# Calculated change in volume per atom and distance to the site's neighbours of point defects in crystals that contain silicon

For 10 point defects in crystals that contain silicon, the change in volume per atom and distance to the site's neighbours were calculated with PBE, using Quantum ESPRESSO 7.5, and are collected in the table that follows.

| crystal | crystal structure | defect | change in volume (%) | mean distance to neighbours (Å) |
|---|---|---|---|---|
| SiC | P3m1 | 20% N | -1.1 | 1.8788 |
| Si5SnC6 | P3m1 | 16.7% N | -0.8 | 1.8973 |
| SnSiO4 | P2 | 8.33% N | 0.6 | 1.8028 |
| Si3N4 | I-43d | 3.12% C | 0.6 | 1.8275 |
| NaLiSi2Ge2N6 | Cm | 5.56% C | 0.8 | 1.8754 |
| HfTiMo2Si4 | Pmm2 | 25% Ge | 1.8 | 2.8867 |
| Si5GeN8 | R-3m | 12.5% C | 2.2 | 1.9419 |
| ZrHfSi2O8 | I-4m2 | In-doped, cell of 48 atoms | 3.0 | 1.9847 |
| Si4SnC5 | I-4m2 | 20% B | 3.4 | 2.1471 |
| Si2GeN4 | I-42d | Se-doped, cell of 28 atoms | 6.4 | 2.3067 |

Of the crystals in the table, Se-doped Si2GeN4 has the largest change in volume per atom, at 6.4 %, and SiC with 20% N the smallest, at -1.1 %. A larger change in volume per atom is generally accompanied by a larger distance to the site's neighbours in this table. The tendency does not hold in every case. Compare SnSiO4 with 8.33% N and SiC with 20% N: the former has the larger change in volume per atom (0.6 % against -1.1 %), but its distance to the site's neighbours is smaller (1.8028 Å against 1.8788 Å).